For 19 crystals of space group P4/mmm, the table gives maximum atomic spin moments. The values come from LAK calculations run in VASP. Before these calculations, all structures had been relaxed with PBE. Mean atomic masses come straight from the formulas, not from the calculations.

| crystal | max. spin moment of an atom (μB) | mean atomic mass (u) |
|---|---|---|
| NaEuTl2 | 6.540 | 145.9 |
| TaFeSn2O6 | 4.193 | 57.0 |
| Ca2TaFeO6 | 4.152 | 41.3 |
| Mn4Zn3Au | 4.033 | 76.6 |
| MnFeNi6 | 3.709 | 57.9 |
| MnZn3 | 3.662 | 62.8 |
| TaMn6PtN2 | 3.598 | 73.4 |
| Fe4Co3Ni | 3.144 | 57.4 |
| FeCo2Ni | 3.047 | 58.1 |
| CaFeCO2 | 3.039 | 28.0 |
| FeNi | 3.006 | 57.3 |
| MnHgPb2O4 | 2.806 | 91.7 |
| Nb2MnFe | 2.490 | 74.1 |
| BaCo2Bi2O | 2.151 | 114.9 |
| Sr2VSbO6 | 1.879 | 44.4 |
| AlNi6Ru | 1.860 | 60.0 |
| Sr2Ni2O5 | 1.520 | 41.4 |
| Al4Co2NiRh | 0.918 | 48.4 |
| AlCoBi2O6 | 0.000 | 60.0 |

The largest maximum atomic spin moment in the table belongs to NaEuTl2, at 6.540 μB, and the smallest to AlCoBi2O6, at 0.000 μB. No clear trend links mean atomic mass to maximum atomic spin moment in this set. Averaged over the 3 crystals that contain aluminium, the maximum atomic spin moment is 0.926 μB. The remaining crystals average 3.311 μB. Ca2TaFeO6 and Sr2Ni2O5 have nearly the same mean atomic mass, 41.3 u and 41.4 u, but clearly different maximum atomic spin moments, 4.152 μB and 1.520 μB.

Not every crystal listed is known to be makeable. Calculations of this kind cannot decide that, and some exist only on paper.